Point defects in crystals that contain silicon compared by change in volume per atom and distance to the site's neighbours

Listed here are 12 point defects in crystals that contain silicon together with their change in volume per atom and distance to the site's neighbours, each obtained from a GFN1-xTB calculation in tblite 0.8.0.

| crystal | crystal structure | defect | change in volume (%) | mean distance to neighbours (Å) |
|---|---|---|---|---|
| SiGe4 | I-4m2 | 12.5% Al | 2.31 | 2.5497 |
| Si5Ge3 | Cmm2 | 10% Ga | 1.96 | 2.5106 |
| Si2Sn | F222 | 25% Bi, +1.6% biaxial strain in the (110) plane | 1.21 | 2.6864 |
| Si5Ge7Sn2 | Imm2 | Al-doped, cell of 28 atoms | 0.70 | 2.5323 |
| Si3Ge | P3m1 | Ga-doped, cell of 36 atoms | 0.56 | 2.5164 |
| SiGe3 | P-3m1 | In-doped, cell of 32 atoms | 0.56 | 2.6782 |
| Si4SnC5 | I-4m2 | Sb-doped, cell of 50 atoms | 0.23 | 2.1029 |
| Si3GeSn | R3m | P-doped, cell of 30 atoms | -0.34 | 2.5174 |
| Si3Ge3Sn2 | P3m1 | As-doped, cell of 32 atoms | -0.36 | 2.6038 |
| SiSn2 | Imma | As-doped, cell of 30 atoms | -1.47 | 2.6486 |
| Si3Sn | P2/m | 8.33% P | -2.85 | 2.5065 |
| Si5Sn7 | P3m1 | 14.3% Al | -4.95 | 2.5359 |

The distance to the site's neighbours ranges from 2.1029 Å for Sb-doped Si4SnC5 to 2.6864 Å for Si2Sn with 25% Bi. The change in volume per atom and the distance to the site's neighbours show no clear relation in this table.